# Crystals that contain cadmium and their calculated band gaps

Listed below are the band gaps of 14 crystals that contain cadmium, as calculated in VASP with HSE06. Prior to these calculations, the crystal structures were relaxed with PBEsol. Unlike the other columns, the mean atomic mass is not calculated but is determined by the formula alone.

| crystal | structure | band gap (eV) | mean atomic mass (u) |
|---|---|---|---|
| K4CdP2 | R-3m | 1.555 | 47 |
| Mg2Zn3Cd3O8 | Pm | 2.078 | 44 |
| CdPbTeS | R3m | 0.741 | 120 |
| CdF2 | rutile | 4.971 | 50 |
| CdHgTeSe | Pmm2 | 0.542 | 130 |
| CdGeAs2 | Aem2 | 0.000 | 84 |
| CdHg5Sb4 | P-42m | 0.000 | 160 |
| Mg5Cd3S8 | P-4 | 3.591 | 45 |
| HfCdB2O6 | R-3 | 5.800 | 41 |
| Be4CdSe5 | I-4m2 | 3.274 | 54 |
| K4CdAsP | R3m | 1.412 | 54 |
| Cd2Sn4Se3S3 | P2/m | 0.391 | 86 |
| CdGeP2 | Amm2 | 0.000 | 62 |
| ZnCdHg2Te4 | P-42m | 0.829 | 136 |

The 3 crystals that contain mercury have a mean band gap of 0.457 eV, against 2.165 eV for the remaining crystals. On the whole, the mean atomic mass is lower where the band gap is larger. ZnCdHg2Te4 departs from this tendency: its band gap is larger than that of CdGeP2 (0.829 eV against 0.000 eV), yet its mean atomic mass is higher (136 u against 62 u).